Calculations with LDA in VASP 6.6.1 gave the lattice parameter a and density of 12 crystals with the rock-salt structure, which are collected in the table below. The mean atomic mass was determined from the chemical formula and not from the calculations.

```
crystal,a (Å),mean atomic mass (u),density (g/cm³)
PtRh,5.06,149,15.25
IrP,4.86,112,12.90
RuBi,5.43,155,12.85
YPt,5.63,142,10.57
LuSe,5.51,127,10.07
GaTl,5.74,137,9.62
AgBr,5.59,94,7.16
BaPb,7.01,172,6.65
YZn,5.76,77,5.37
SrTe,6.54,108,5.12
ScS,5.11,39,3.84
SrMg,6.80,56,2.37
```

The lattice parameter a and the density generally moved in opposite directions: a larger lattice parameter a mostly went with a lower density. Compared with ScS, GaTl had a larger lattice parameter a, 5.74 Å against 5.11 Å, and yet a higher density, 9.62 g/cm³ against 3.84 g/cm³, contrary to the tendency. The volumes obtained with LDA were likely slightly smaller than measured values, which made the densities slightly too high.